Distance to the site's neighbours and change in volume per atom across point defects in crystals that contain nitrogen

This page lists the distance to the site's neighbours and change in volume per atom of 20 point defects in crystals that contain nitrogen. I calculated all values with GFN1-xTB in tblite.

```
crystal  crystal structure                                                                defect  mean distance to neighbours (Å)  change in volume (%)
V2CN                P4/mmm                                             B-doped, cell of 32 atoms                             2.08                 0.212
AlB4N5                 R3m                                                              6.25% Si                             1.72                 4.409
Si5GeN8                 Pm                                                               6.25% O                             1.94                 1.902
SiN2                  Pa-3                                            Tl-doped, cell of 48 atoms                             2.14                 2.912
Ti3N2                 R-3c                                                                 25% C                             2.12                 1.506
Ti4C3N               Pm-3m                                             F-doped, cell of 32 atoms                             2.26                 1.113
GaN                 Cmc2_1  O-doped, +1.5% biaxial strain in the (11-20) plane, cell of 32 atoms                             2.11                 1.456
B2PN                    Cm                                             C-doped, cell of 24 atoms                             1.66                −0.113
B4AsN3                Pmm2                                                              6.25% Ge                             2.12                 6.076
Ti5C2N3               C2/m                                                               16.7% B                             2.15                 1.831
BN                wurtzite                                            Al-doped, cell of 48 atoms                             1.79                 3.450
Ti3CN2               P-3m1                                                              16.7% Hf                             2.21                 2.546
Ti7C3N4                R3m                                                               8.33% S                             2.36                 3.056
B3PN2                 P3m1                                                               5.56% O                             1.77                 1.080
Ti6CN5                C2/m                                             B-doped, cell of 24 atoms                             2.14                 1.657
VN               NiAs type                                                                 25% O                             2.05                 2.554
TiN              rock salt                                                               12.5% O                             2.14                 1.002
Ti2CN                 R-3m                                                                 25% P                             2.31                 8.357
B6P5N                   Cm                                                               6.67% S                             2.03                 0.254
Ti5CN4                R-3m                                                               8.33% O                             2.18                 0.711
```

I looked for a link between distance to the site's neighbours and change in volume per atom here and did not find a clear one. B4AsN3 with 6.25% Ge and B-doped Ti6CN5 have nearly the same distance to the site's neighbours (2.12 Å and 2.14 Å), but clearly different changes in volume per atom (6.076 % and 1.657 %). The largest change in volume per atom in the table belongs to Ti2CN with 25% P (8.357 %), the smallest to C-doped B2PN (−0.113 %).